Listed below are the gap between filled and empty levels and defect formation energy of 10 point defects in crystals that contain selenium, as calculated using rVV10 and the unnamed code.

| crystal | crystal structure | defect | gap between filled and empty levels (eV) | defect formation energy (eV) |
|---|---|---|---|---|
| W2Mo2TeSe7 | Cm | Mo-on-Se antisite (site 1 of 7), cell of 24 atoms | 0.0 | 4.812 |
| Ge3SnSe3S | Pm | Ge vacancy (next to 1 S and 2 Se), cell of 31 atoms | 0.0 | 1.777 |
| GeSe | Pnma | Ge-on-Se antisite, cell of 32 atoms | 0.1 | 2.553 |
| WMo3Te7Se | P3m1 | Te vacancy (site 1 of 7), cell of 35 atoms | 0.2 | 1.890 |
| WMo3Te4Se4 | P3m1 | W-on-Mo antisite (site 3 of 3), cell of 36 atoms | 0.4 | 0.504 |
| Sb6Te4Se4S | Cm | Se vacancy (3-fold site), cell of 29 atoms | 0.3 | 1.492 |
| W4Te7Se | Pm | Te-on-W antisite (site 2 of 4), cell of 24 atoms | 0.0 | 2.601 |
| Ge2Sn2Se3S | Pm | Se vacancy (site 3 of 6), cell of 31 atoms | 0.2 | 2.271 |
| Mo2Te3Se | P3m1 | Te vacancy (site 1 of 3), cell of 23 atoms | 0.2 | 2.464 |
| Ge4Te2SeS | Pm | Te-on-Se antisite, cell of 32 atoms | 0.6 | 0.349 |

Among the crystals considered, the Mo-on-Se antisite in W2Mo2TeSe7 has the highest defect formation energy (4.812 eV) and the Te-on-Se antisite in Ge4Te2SeS the lowest (0.349 eV). Crystals with a higher defect formation energy tend to have a smaller gap between filled and empty levels. Not all crystals follow this pattern. The defect formation energy is higher for the Te vacancy in Mo2Te3Se (2.464 eV) than for the Ge vacancy in Ge3SnSe3S (1.777 eV), whereas the gap between filled and empty levels of the Te vacancy in Mo2Te3Se (0.2 eV) is larger than that of the Ge vacancy in Ge3SnSe3S (0.0 eV).

Only neutral defects are treated, and their energies are referenced to the pure elements, with which atoms are exchanged.